Here are 10 crystals of four elements together with their Fermi velocity and density of states near the Fermi level. These values are calculated, not measured: the method is HSE06, and the program is VASP 6.6.1. The structures used here were relaxed beforehand with r2SCAN. The mean atomic mass listed here follows from the formula and does not depend on the calculations.

```
crystal  structure  mean Fermi velocity (×10⁵ m/s)  mean atomic mass (u)  DOS within 0.2 eV of the Fermi level (states/eV per atom)
BSbAsP         R3m                            15.4                  59.6                                                      0.189
InBAsP         R3m                             9.2                  57.9                                                      0.191
ZrTiCN         R3m                             8.1                  41.3                                                      0.240
HfTiCN         R3m                             8.1                  63.1                                                      0.239
TiTaCN         R3m                             7.9                  63.7                                                      0.274
GaBAsN        Pmm2                             7.3                  42.4                                                      0.259
TiMoCN         R3m                             7.0                  42.5                                                      0.282
TaWSiC         R3m                             5.1                 101.2                                                      0.591
TiWSiC         R3m                             4.7                  68.0                                                      0.569
ZrPbPI         R3m                             4.2                 114.1                                                      0.319
```

The highest Fermi velocity in the table belongs to BSbAsP (15.4 ×10⁵ m/s). The lowest belongs to ZrPbPI (4.2 ×10⁵ m/s). Now compare density of states near the Fermi level with Fermi velocity. On the whole, the crystals with a higher density of states near the Fermi level are the ones whose Fermi velocity is lower. Compare TaWSiC and ZrPbPI. TaWSiC has the higher density of states near the Fermi level, 0.591 states/eV per atom against 0.319 states/eV per atom. But its Fermi velocity, 5.1 ×10⁵ m/s, is higher than the 4.2 ×10⁵ m/s of ZrPbPI. If we pick out the 3 crystals that contain boron, their mean Fermi velocity is 10.6 ×10⁵ m/s, compared with 6.4 ×10⁵ m/s for the remaining ones.